Listed: lattice parameter a and degree of spin polarisation near the Fermi level of 9 crystals of space group Fm-3m that contain oxygen. All values were calculated with PBEsol in Quantum ESPRESSO.

```
crystal,a (Å),degree of spin polarisation (%)
Sr2FeCuO6,7.6128,36
BaLaFe2O6,7.7166,41
Sr2TiReO6,7.8148,6
Sr2FeMoO6,7.8549,98
Ba2TiReO6,7.9632,11
Ba2CoMoO6,7.9987,100
Ba2MgReO6,8.0392,44
Ba2FePbO6,8.1908,28
Ba2SrIrO6,8.5258,31
```

No tendency linking the lattice parameter a to the degree of spin polarisation near the Fermi level can be made out from these values. Split by whether they contain barium, the crystals give mean lattice parameters a of 8.0724 Å (6 crystals) and 7.7608 Å (the rest).